**Films that contain germanium: electron affinity and ionisation energy**

The table lists 12 films that contain germanium with their electron affinity and ionisation energy. All values were calculated with PBE in VASP 6.6.1. The structures were relaxed beforehand with PBEsol.

| crystal | crystal structure | film | electron affinity (eV) | ionisation energy (eV) |
|---|---|---|---|---|
| GeO2(101) | rutile | 9.7 Å | 5.83 | 7.413 |
| GeSnO4(001) | P-42_1m | 12.2 Å | 5.73 | 5.797 |
| Ge3Sn3Se4O8(001) | – | 8 Å, Se at the surface | 5.22 | 5.289 |
| CdGeAsP(11-20) | R3m | 10.2 Å | 4.68 | 4.807 |
| Si3Ge2C3(110) | Fmm2 | 9.5 Å | 4.67 | 4.729 |
| Si2GeC(11-20) | P3m1 | 6.8 Å | 4.34 | 4.435 |
| Ge2Sn3C(11-20) | P3m1 | 8.1 Å | 4.20 | 4.307 |
| Hf2NiPtGe2(11-20) | R3m | 8.4 Å | 4.01 | 4.085 |
| Ge3TeSeS(11-20) | P3m1 | 7.9 Å | 3.98 | 4.701 |
| ZrPtGe(110) | half-Heusler | 10.8 Å | 3.83 | 3.963 |
| SiGe(110) | C2/c | 9.9 Å, H-capped | 3.40 | 4.756 |
| Si3Ge2Sn(11-20) | P3m1 | 6.0 Å, H-capped | 3.24 | 4.713 |

On the whole, a crystal with a higher ionisation energy also has a larger electron affinity. This is a tendency, not a law. Compare SiGe(110) and Si2GeC(11-20). SiGe(110) has the higher ionisation energy, 4.756 eV against 4.435 eV. But its electron affinity, 3.40 eV, is smaller than the 4.34 eV of Si2GeC(11-20).

The mean ionisation energy is 6.166 eV for the 3 crystals that contain oxygen, and 4.500 eV for the rest. The ionisation energy ranges from 3.963 eV for ZrPtGe(110) to 7.413 eV for GeO2(101). Compare Si3Ge2C3(110) and SiGe(110). The ionisation energy is nearly equal, 4.729 eV against 4.756 eV, but the electron affinity is not: 4.67 eV for Si3Ge2C3(110), 3.40 eV for SiGe(110).